**Minimum direct gaps of crystals that contain scandium**

Table 1 gives calculated values of minimum direct gaps for 14 crystals that contain scandium. The calculations used HSE06 and were run in VASP. The crystal structures were relaxed beforehand with PBEsol. Mean atomic masses are fixed by the composition. They do not depend on the calculations.

```
crystal              structure  mean atomic mass (u)  minimum direct gap (eV)
ScB3N4                   P-43m                 16.68                     4.83
ScAl2InO6               P2_1/c                 30.97                     4.26
ScTiInSiO7                  P1                 31.61                     5.21
Sc4Al2GaInN8              Cmmm                 33.15                     2.01
Y2ScAlO6                 P-6m2                 34.57                     4.90
Sc5InN6                   C2/m                 35.30                     2.33
Sc5InN6                   P2/m                 35.30                     1.55
YScN2                     P2/m                 40.47                     0.93
ScAlIn2N4                   Pm                 44.70                     2.07
K4ScTaCl12                R-3m                 44.87                     2.77
YSc4In3N8                   Pm                 45.33                     2.29
LaScO3        cubic perovskite                 46.37                     4.20
YSc2In3N6                   C2                 50.61                     2.83
Cs2ScAgCl6               P-3m1                 63.13                     4.46
```

Knowing the minimum direct gap of a crystal in this table says little about its mean atomic mass. Of the crystals listed, ScTiInSiO7 has the largest minimum direct gap, at 5.21 eV. The smallest minimum direct gap belongs to YScN2, at 0.93 eV.